Using PBE in SIESTA 5.4.2, we computed the effective electron mass and band gap of 9 crystals that contain arsenic. The table summarizes these results. PBE usually gives band gaps that are smaller than measured.

| crystal | structure | electron mass (mₑ) | band gap (eV) |
|---|---|---|---|
| Al4SbAs3 | R3m | 0.107 | 0.72 |
| SbAsO5 | C2/c | 0.465 | 1.54 |
| Al5Ga2InAs6P2 | Pm | 0.091 | 1.15 |
| Mg4As2O9 | P-3 | 0.348 | 1.39 |
| Na4TaSbAs4 | I222 | 0.665 | 1.27 |
| CsY2AsC | P4mm | 0.679 | 0.41 |
| NaLiAs2F12 | R-3m | 1.051 | 4.24 |
| Tl9SbAs2S9 | P3m1 | 0.502 | 1.33 |
| AsPO4 | Cmcm | 0.538 | 1.30 |

The table gives no clear link between the effective electron mass and the band gap. At 1.051 mₑ, NaLiAs2F12 shows the largest effective electron mass of the set. Al5Ga2InAs6P2 shows the smallest, with 0.091 mₑ.